### Computed minimum direct gap, density and formation energy across crystals that contain phosphorus

Calculated with PBE in VASP, the minimum direct gap, density and formation energy of 8 crystals that contain phosphorus are collected in the table below.

| crystal | structure | minimum direct gap (eV) | density (g/cm³) | formation energy (eV/atom) |
|---|---|---|---|---|
| Al3Ga4P7 | R3m | 1.7 | 3.28 | −0.51 |
| KBiP2Se6 | P2_1 | 1.9 | 4.44 | −0.41 |
| Al6InAs6P | Imm2 | 1.3 | 3.76 | −0.46 |
| LiMgP | Pnma | 1.1 | 2.17 | −0.71 |
| BiPSe4 | Cm | 0.7 | 4.59 | 0.00 |
| In6AsP5 | R3 | 0.3 | 4.72 | −0.23 |
| Al3Ga3AsP5 | P1 | 1.6 | 3.38 | −0.50 |
| BP | R-3m | 2.4 | 2.94 | −0.33 |

Of all entries, In6AsP5 has the highest density at 4.72 g/cm³, while LiMgP has the lowest at 2.17 g/cm³. By and large, formation energy increases along with density across these crystals. Compare Al6InAs6P with BP. The density of Al6InAs6P is higher (3.76 g/cm³ against 2.94 g/cm³), yet its formation energy (−0.46 eV/atom) is lower than that of BP (−0.33 eV/atom). Volumes from PBE tend to be slightly larger than measured ones, which makes the densities slightly too low.